For 7 films with (001) faces that contain chlorine, the following table gives the band gap, ionisation energy and electron affinity. All values were calculated with PBE0@PBE, using GPAW 26.7.0. All structures had first been relaxed with PBEsol, and the calculations were then done on them.

```
crystal,crystal structure,film,band gap (eV),ionisation energy (eV),electron affinity (eV)
AgCl(001),rock salt,16.3 Å,3.2,6.880,3.66
LiAgCl2(001),–,"11 Å, Li at the surface",4.3,6.831,2.55
NaAgCl2(001),–,"11 Å, Na at the surface",4.0,6.169,2.15
RbCl(001),rock salt,16.3 Å,6.8,7.465,0.64
KCl(001),rock salt,15.6 Å,7.1,7.664,0.61
KAgCl2(001),–,"11 Å, K at the surface",3.8,4.534,0.78
Hg2P3Cl(001),C2/c,11.2 Å,1.1,5.728,4.61
```

Crystals with a larger band gap mostly have a smaller electron affinity. Compare LiAgCl2(001) with KAgCl2(001). The band gap of LiAgCl2(001) is 4.3 eV, that of KAgCl2(001) 3.8 eV, and yet the electron affinity of LiAgCl2(001) (2.55 eV) is larger than that of KAgCl2(001) (0.78 eV). The electron affinity ranges from 0.61 eV for KCl(001) to 4.61 eV for Hg2P3Cl(001).